Computed maximum gap near the Fermi level and distance to the site's neighbours of selected point defects in crystals that contain selenium

For 8 point defects in crystals that contain selenium, the table lists maximum gap near the Fermi level and distance to the site's neighbours as calculated at the PBEsol level in VASP.

| crystal | crystal structure | defect | max. gap near the Fermi level (eV) | mean distance to neighbours (Å) |
|---|---|---|---|---|
| Sb4Te3Se3 | – | As-doped, sheet, cell of 20 atoms | 0.37 | 2.97 |
| In2Se2S | – | 25% Pb, sheet | 0.21 | 2.81 |
| SnSeS | – | 25% Cl, sheet | 0.92 | 2.79 |
| As2Se3 | – | 5.56% I, sheet | 0.54 | 2.77 |
| PtSn2Se5S | – | 16.7% In, sheet | 0.87 | 2.71 |
| WSe2 | – | As-doped, sheet, cell of 36 atoms | 1.60 | 2.56 |
| Cd5Se2S3 | I-4m2 | 20% Ag | 0.39 | 2.50 |
| MgZnSe2 | Cm | 12.5% N | 1.65 | 1.99 |

As a rule, a larger distance to the site's neighbours goes with a smaller maximum gap near the Fermi level here, with some exceptions. The tendency does not hold for SnSeS with 25% Cl and Cd5Se2S3 with 20% Ag. Although SnSeS with 25% Cl has the larger distance to the site's neighbours, 2.79 Å compared with 2.50 Å, its maximum gap near the Fermi level of 0.92 eV is larger than the 0.39 eV of Cd5Se2S3 with 20% Ag.